**Calculated surface energy, electron affinity and minimum direct gap of films with (11-20) faces**

All values of surface energy, electron affinity and minimum direct gap in the table refer to 11 films with (11-20) faces and were computed with VASP at the PBE level.

| crystal | crystal structure | film | surface energy (J/m²) | electron affinity (eV) | minimum direct gap (eV) |
|---|---|---|---|---|---|
| Al2InN3(11-20) | P3m1 | 8.1 Å | 1.49 | 4.1 | 1.0 |
| MgO(11-20) | P6_3/mmc | 7.0 Å | 1.16 | 2.3 | 3.0 |
| CaCuP(11-20) | P6_3/mmc | 4.0 Å | 1.00 | 2.9 | 1.0 |
| HgSnPN(11-20) | P3m1 | 7.9 Å | 0.39 | 4.5 | 0.8 |
| Cs2PdC2(11-20) | P-3m1 | 8.6 Å | 0.27 | 1.6 | 1.3 |
| Mg2Zn2HgTe5(11-20) | R3m | 9.0 Å | 0.21 | 3.9 | 1.6 |
| InCuTe2(11-20) | P3m1 | 8.8 Å | 0.21 | 4.3 | 0.3 |
| NaAgBrCl(11-20) | R3m | 6.2 Å | 0.20 | 3.0 | 2.6 |
| Cd2AsBr(11-20) | P3m1 | 9.0 Å | 0.12 | 4.3 | 0.8 |
| CdSnTe2(11-20) | R-3m | 4.4 Å | 0.10 | 4.1 | 1.3 |
| HgSe(11-20) | wurtzite | 8.9 Å | 0.09 | 4.7 | 0.8 |

Among the crystals in the table, HgSe(11-20) has the largest electron affinity (4.7 eV), whereas Cs2PdC2(11-20) has the smallest (1.6 eV). Across the table, the electron affinity generally runs opposite to the minimum direct gap: where the minimum direct gap is larger, the electron affinity is usually smaller.

Not all pairs follow the trend. For NaAgBrCl(11-20), the minimum direct gap is larger than for Cs2PdC2(11-20) (2.6 eV against 1.3 eV), while the electron affinity of NaAgBrCl(11-20) (3.0 eV) is larger than that of Cs2PdC2(11-20) (1.6 eV). An additional exception appears for Mg2Zn2HgTe5(11-20) and CaCuP(11-20), where the larger minimum direct gap belongs to Mg2Zn2HgTe5(11-20) (1.6 eV, as opposed to 1.0 eV) even though the electron affinity of Mg2Zn2HgTe5(11-20) is larger (3.9 eV compared with 2.9 eV). The 3 crystals that contain mercury have a mean electron affinity of 4.4 eV, while the remaining ones average 3.3 eV.